**Table of minimum optical phonon frequency, density and mean nearest-neighbour distance for crystals that contain silicon**

Below are the minimum optical phonon frequency, density and mean nearest-neighbour distance of 10 crystals that contain silicon. These were computed, not measured. We used PET-OMat-S as run in UPET 0.3.1. The mean atomic mass in the table followed directly from each formula.

| crystal | structure | min. optical phonon at Γ (cm⁻¹) | density (g/cm³) | mean nearest-neighbour distance (Å) | mean atomic mass (u) |
|---|---|---|---|---|---|
| Au3Si | Fm-3m | -53.9 | 14.709 | 2.8312 | 154.75 |
| NbPt2Si3 | Pmc2_1 | 31.6 | 10.068 | 2.4733 | 94.55 |
| HfNbSi2 | Immm | 25.4 | 8.090 | 2.6484 | 81.89 |
| ZrHf2TiSi4 | Pmm2 | -89.4 | 7.333 | 2.6752 | 76.05 |
| HfTiCo2Si2 | P2_1/m | 108.8 | 8.048 | 2.4179 | 66.73 |
| Si5Sn3 | R3m | 46.5 | 3.978 | 2.5194 | 62.07 |
| Co3NiSi2Ge2 | Pm | 126.3 | 7.186 | 2.3063 | 54.62 |
| PdSi2 | fluorite | 235.8 | 5.530 | 2.5122 | 54.20 |
| NbSi2Ge2C | Imm2 | 64.0 | 4.727 | 2.1816 | 51.06 |
| NiSi2 | P4/mmm | 169.8 | 4.846 | 2.3623 | 38.29 |

We saw a tendency in the table. Where the mean atomic mass was higher, the minimum optical phonon frequency was mostly lower. The tendency failed for NbPt2Si3 and ZrHf2TiSi4. NbPt2Si3 had a higher mean atomic mass (94.55 u against 76.05 u). But its minimum optical phonon frequency of 31.6 cm⁻¹ was higher than the -89.4 cm⁻¹ of ZrHf2TiSi4. Likewise, Co3NiSi2Ge2 did not follow the pattern when set against NbSi2Ge2C. Its mean atomic mass was higher: 54.62 u compared with 51.06 u. Its minimum optical phonon frequency was nevertheless higher: 126.3 cm⁻¹ compared with 64.0 cm⁻¹. The highest minimum optical phonon frequency belonged to PdSi2. It came to 235.8 cm⁻¹. The lowest belonged to ZrHf2TiSi4, at -89.4 cm⁻¹. A negative phonon frequency in the table was not a real negative value. It stood for an imaginary frequency. Imaginary frequencies indicated that the structure was unstable in this form.